Effective hole mass, minimum direct gap and mean nearest-neighbour distance for a set of crystals that contain gallium

I ran PBE+D3 calculations in CP2K 2026.2 for 15 crystals that contain gallium, and the table below gives the effective hole mass, minimum direct gap and mean nearest-neighbour distance that came out of them. The column with the mean atomic mass needs no calculation, as it is fixed by the formula.

| crystal | structure | hole mass (mₑ) | mean atomic mass (u) | minimum direct gap (eV) | mean nearest-neighbour distance (Å) |
|---|---|---|---|---|---|
| GaAl3As4 | I-42m | 0.20 | 56.3 | 1.4 | 2.470 |
| GaAl3N4 | Cm | 0.66 | 25.8 | 3.6 | 1.900 |
| AlGa3O6 | R3 | 1.54 | 33.2 | 3.2 | 1.920 |
| Ga2TeSe | P3m1 | 0.23 | 86.5 | 0.4 | 2.522 |
| GaInS2 | R3m | 0.30 | 62.2 | 0.8 | 2.455 |
| Al3GaSb4 | I-42m | 0.13 | 79.7 | 0.9 | 2.686 |
| Ga2AsP | P-4m2 | 0.13 | 61.3 | 0.8 | 2.410 |
| Al2Ga3Sb3P2 | Imm2 | 0.12 | 69.0 | 0.3 | 2.476 |
| CaGaGeH | P3m1 | 0.14 | 45.9 | 0.8 | 2.094 |
| AlGaInP3 | P3m1 | 0.29 | 50.7 | 0.8 | 2.405 |
| LuGa3O6 | Cm | 0.94 | 48.0 | 2.1 | 1.912 |
| Al2GaP2N | I-4m2 | 0.26 | 33.3 | 0.4 | 2.164 |
| GaInS2 | P6_3mc | 0.29 | 62.2 | 0.8 | 2.450 |
| Li2AlGaO4 | C2/m | 1.15 | 21.8 | 4.9 | 1.979 |
| GaInS2 | P-3m1 | 0.32 | 62.2 | 0.9 | 2.454 |

The effective hole mass and the minimum direct gap broadly go together here, so that a larger effective hole mass usually comes with a larger minimum direct gap. An example that does not follow the pattern is GaInS2 (R3m), whose effective hole mass of 0.30 mₑ exceeds the 0.20 mₑ of GaAl3As4, while the minimum direct gap of GaInS2 (R3m) (0.8 eV) is smaller than that of GaAl3As4 (1.4 eV). The mean effective hole mass is 1.21 mₑ for the 3 crystals that contain oxygen and 0.26 mₑ for all the others. The largest effective hole mass belongs to AlGa3O6 and the smallest effective hole mass belongs to Al2Ga3Sb3P2, with values of 1.54 mₑ and 0.12 mₑ.